Calculated values of formation energies for crystals of space group Imma

Calculations with PBEsol in Quantum ESPRESSO 7.5 gave the formation energies of 8 crystals of space group Imma, which are listed in the table. Unlike the other columns, the mean atomic mass came from the formula rather than from the calculations.

<table>
<tr><th>crystal</th><th>mean atomic mass (u)</th><th>formation energy (eV/atom)</th></tr>
<tr><td>TiTaC2</td><td>63</td><td>−0.8621</td></tr>
<tr><td>ZrHfSi2Se2</td><td>81</td><td>−1.1329</td></tr>
<tr><td>CdPbTe2</td><td>144</td><td>−0.2972</td></tr>
<tr><td>HfZnCd</td><td>119</td><td>−0.0425</td></tr>
<tr><td>ZrSi2N4</td><td>29</td><td>−0.9899</td></tr>
<tr><td>LiGaO2</td><td>27</td><td>−1.9608</td></tr>
<tr><td>Ti4SiC</td><td>39</td><td>−0.3229</td></tr>
<tr><td>Li2CoNiO4</td><td>24</td><td>−1.4665</td></tr>
</table>

The formation energy mostly rose with the mean atomic mass across the table. Against this, ZrHfSi2Se2 had a higher mean atomic mass than Ti4SiC (81 u and 39 u), while its formation energy was lower (−1.1329 eV/atom and −0.3229 eV/atom). The highest formation energy in the table belonged to HfZnCd (−0.0425 eV/atom), the lowest to LiGaO2 (−1.9608 eV/atom).